Table of ionisation energy, surface energy, electron affinity and band gap for films with (010) faces that contain phosphorus

This table collects ionisation energy, surface energy, electron affinity and band gap for 14 films with (010) faces that contain phosphorus, all obtained from PBEsol calculations in GPAW.

<table>
<tr><th>crystal</th><th>crystal structure</th><th>film</th><th>ionisation energy (eV)</th><th>surface energy (J/m²)</th><th>electron affinity (eV)</th><th>band gap (eV)</th></tr>
<tr><td>Al5InAs3P3(010)</td><td>Cm</td><td>6.0 Å</td><td>5.5</td><td>0.9</td><td>5.1</td><td>0.37</td></tr>
<tr><td>AlIn2P3(010)</td><td>Cc</td><td>18.2 Å</td><td>5.4</td><td>0.8</td><td>4.3</td><td>1.11</td></tr>
<tr><td>Al6As5P(010)</td><td>Cm</td><td>18.0 Å</td><td>5.4</td><td>0.8</td><td>4.5</td><td>0.87</td></tr>
<tr><td>AlBPN(010)</td><td>Cm</td><td>6.1 Å</td><td>5.0</td><td>0.8</td><td>3.8</td><td>1.22</td></tr>
<tr><td>Al4SbAs2P(010)</td><td>Cm</td><td>10.2 Å</td><td>5.2</td><td>0.7</td><td>4.6</td><td>0.60</td></tr>
<tr><td>AlInAsP(010)</td><td>Cc</td><td>8.2 Å</td><td>5.4</td><td>0.7</td><td>4.1</td><td>1.27</td></tr>
<tr><td>Al2AsP(010)</td><td>Pmc2_1</td><td>6.8 Å</td><td>5.4</td><td>0.7</td><td>4.0</td><td>1.35</td></tr>
<tr><td>AlIn4As2P3(010)</td><td>Cm</td><td>6.2 Å</td><td>5.2</td><td>0.7</td><td>4.7</td><td>0.50</td></tr>
<tr><td>Al5As3P2(010)</td><td>Cm</td><td>4.0 Å</td><td>5.8</td><td>0.7</td><td>3.8</td><td>1.98</td></tr>
<tr><td>MgSiP2(010)</td><td>Pna2_1</td><td>4.0 Å</td><td>6.0</td><td>0.7</td><td>4.3</td><td>1.65</td></tr>
<tr><td>B4PN3(010)</td><td>Cm</td><td>6.8 Å</td><td>5.6</td><td>0.6</td><td>3.6</td><td>2.00</td></tr>
<tr><td>AlIn3As2P2(010)</td><td>Cm</td><td>8.3 Å</td><td>5.2</td><td>0.6</td><td>4.0</td><td>1.17</td></tr>
<tr><td>Al6Sb3AsP2(010)</td><td>Cm</td><td>12.4 Å</td><td>4.9</td><td>0.6</td><td>4.4</td><td>0.56</td></tr>
<tr><td>In4AsP3(010)</td><td>Cm</td><td>10.5 Å</td><td>5.2</td><td>0.6</td><td>4.0</td><td>1.18</td></tr>
</table>

The band gap ranges from 0.37 eV for Al5InAs3P3(010) to 2.00 eV for B4PN3(010). Crystals with a larger electron affinity mostly have a smaller band gap.

One exception is MgSiP2(010) against AlIn3As2P2(010): MgSiP2(010) has the larger electron affinity (4.3 eV against 4.0 eV), yet its band gap is larger (1.65 eV against 1.17 eV). The 11 crystals that contain aluminium have a mean band gap of 1.00 eV. The others average 1.61 eV.